**Listing of densities of states near the Fermi level for crystals that contain carbon**

The table lists densities of states near the Fermi level for 17 crystals that contain carbon, calculated with PBE in Quantum ESPRESSO. The crystal structures come from an earlier relaxation with PBEsol. The calculations do not produce the mean atomic mass. The formula determines it.

| crystal | mean atomic mass (u) | DOS within 0.2 eV of the Fermi level (states/eV per atom) |
|---|---|---|
| SrZn2CO (P3m1) | 49 | 0.12 |
| Al2W2BC (Amm2) | 74 | 0.33 |
| Hf2TiC3 (Immm) | 73 | 0.14 |
| TaSiC2 (P6_3mc) | 58 | 0.34 |
| ZrC (wurtzite) | 52 | 0.10 |
| Zr2HfCN2 (P-3m1) | 67 | 0.29 |
| Ti3VC2N2 (R3m) | 31 | 0.40 |
| MoSiC2 (P-4m2) | 37 | 0.67 |
| ZrNb2CN2 (I4/mmm) | 53 | 0.40 |
| Pb2C (Imma) | 142 | 0.42 |
| Nb2VCN2 (P-6m2) | 46 | 0.42 |
| TaSiC2 (P3m1) | 58 | 0.28 |
| YNi2B2C (I4/mmm) | 40 | 0.46 |
| Ta2NbC3 (I4/mmm) | 82 | 0.28 |
| Ti2W2CN (I-4m2) | 82 | 0.76 |
| TaNb2CN2 (Immm) | 68 | 0.43 |
| WSiC2 (R3m) | 59 | 0.40 |

In this set, densities of states near the Fermi level do not follow mean atomic masses in any clear way.